Crystals with the Heusler structure compared by lattice parameter a and maximum zone-centre phonon frequency without LO shift

The table below gives the calculated lattice parameter a and maximum zone-centre phonon frequency without LO shift of 9 crystals with the Heusler structure, obtained with r2SCAN in VASP. The mean atomic mass is not a calculated result but follows from the formula.

```json
[
  {"crystal": "FeCo2Si", "a (Å)": 5.600, "max. phonon at Γ, no LO shift (cm⁻¹)": 333, "mean atomic mass (u)": 50.45},
  {"crystal": "FeNi2Si", "a (Å)": 5.610, "max. phonon at Γ, no LO shift (cm⁻¹)": 294, "mean atomic mass (u)": 50.33},
  {"crystal": "Ni2CuSn", "a (Å)": 5.917, "max. phonon at Γ, no LO shift (cm⁻¹)": 228, "mean atomic mass (u)": 74.91},
  {"crystal": "NbAlRu2", "a (Å)": 6.155, "max. phonon at Γ, no LO shift (cm⁻¹)": 308, "mean atomic mass (u)": 80.51},
  {"crystal": "ScPt2Sn", "a (Å)": 6.577, "max. phonon at Γ, no LO shift (cm⁻¹)": 210, "mean atomic mass (u)": 138.46},
  {"crystal": "Mg2CdAg", "a (Å)": 6.747, "max. phonon at Γ, no LO shift (cm⁻¹)": 225, "mean atomic mass (u)": 67.22},
  {"crystal": "YInAu2", "a (Å)": 6.953, "max. phonon at Γ, no LO shift (cm⁻¹)": 147, "mean atomic mass (u)": 149.42},
  {"crystal": "Lu2MgAl", "a (Å)": 7.164, "max. phonon at Γ, no LO shift (cm⁻¹)": 246, "mean atomic mass (u)": 100.31},
  {"crystal": "Ca2AuAs", "a (Å)": 7.230, "max. phonon at Γ, no LO shift (cm⁻¹)": 190, "mean atomic mass (u)": 88.01}
]
```

Crystals with a higher maximum zone-centre phonon frequency without LO shift tend to have a smaller lattice parameter a. Compare Lu2MgAl and ScPt2Sn: 246 cm⁻¹ against 210 cm⁻¹ for the maximum zone-centre phonon frequency without LO shift, but 7.164 Å against 6.577 Å for the lattice parameter a, so the lattice parameter a of Lu2MgAl is larger despite its higher maximum zone-centre phonon frequency without LO shift. At the top end, Ca2AuAs reaches a lattice parameter a of 7.230 Å, and at the bottom end FeCo2Si has 5.600 Å.